# Crystals of space group Pm that contain chlorine: band gap and lattice parameter a

SIESTA 5.4.2 calculations at the PBEsol level were carried out for 7 crystals of space group Pm that contain chlorine, and the resulting band gap and lattice parameter a are tabulated below. No calculation is required for the mean atomic mass, which is determined by the formula.

```
crystal        band gap (eV)  a (Å)  mean atomic mass (u)
Li8H6BrClO6            4.585   5.36                  12.4
CsRbGe2Cl6             3.530   5.76                  57.6
BaCdC2S2N2Cl2          2.384   5.68                  43.7
BaSnC2S2N2Cl2          2.301   5.75                  44.3
BaPbC2S2N2Cl2          2.657   5.74                  53.2
Cs4ZnHgCl8             3.195   6.95                  77.2
Ca2Br3Cl               4.430   6.37                  59.2
```

The lattice parameter a is mostly larger where the mean atomic mass is higher. Against this trend, the lattice parameter a of BaPbC2S2N2Cl2 (5.74 Å) is smaller than that of BaSnC2S2N2Cl2 (5.75 Å), even though the mean atomic mass of BaPbC2S2N2Cl2 (53.2 u) is higher than that of BaSnC2S2N2Cl2 (44.3 u).